**Crystals that contain sulfur: density, volume per atom and band gap**

For 12 crystals that contain sulfur, the table gives the density, volume per atom and band gap as obtained from PBEsol calculations carried out with VASP 6.6.1.

| crystal | density (g/cm³) | volume per atom (Å³) | band gap (eV) |
|---|---|---|---|
| Hg6TeSe3S2 (C2) | 7.888 | 28.63 | 0.000 |
| Ge2Pb2TeSe2S (P4/mmm) | 7.010 | 25.97 | 0.000 |
| Sn5TeSe2S2 (Imm2) | 5.974 | 26.22 | 0.000 |
| CdGeSn4Se3S3 (P2/m) | 5.809 | 23.66 | 0.000 |
| Rb2PtS2 (Immm) | 5.574 | 25.63 | 1.156 |
| CaSn3Se3S (Pm-3m) | 5.407 | 25.54 | 0.000 |
| Cd5TeS4 (I-4m2) | 5.124 | 26.50 | 0.438 |
| YAgSO (P3m1) | 4.662 | 21.80 | 0.873 |
| MnGeS2 (P4/mmm) | 4.601 | 17.30 | 0.000 |
| AlGa3Ag4S8 (C2) | 4.598 | 20.86 | 1.150 |
| LiBTeS (Pmm2) | 3.952 | 18.63 | 0.000 |
| Mg2SeSO2 (R3m) | 3.542 | 14.97 | 0.000 |

The volume per atom and the density go roughly hand in hand: a larger volume per atom usually comes with a higher density. An exception is found in Cd5TeS4 and CdGeSn4Se3S3, where the crystal with the larger volume per atom, Cd5TeS4 (26.50 Å³ against 23.66 Å³), has the lower density, 5.124 g/cm³ against 5.809 g/cm³. Density follows directly from two quantities: the mean atomic mass and the volume per atom. Dividing the first, in u, by the second, in Å³, and multiplying by 1.6605 gives the density in g/cm³. The largest volume per atom in the table belongs to Hg6TeSe3S2 (28.63 Å³), the smallest to Mg2SeSO2 (14.97 Å³). Averaged over the 5 crystals that contain tellurium, the volume per atom is 25.19 Å³. For the remaining crystals the mean is 21.39 Å³.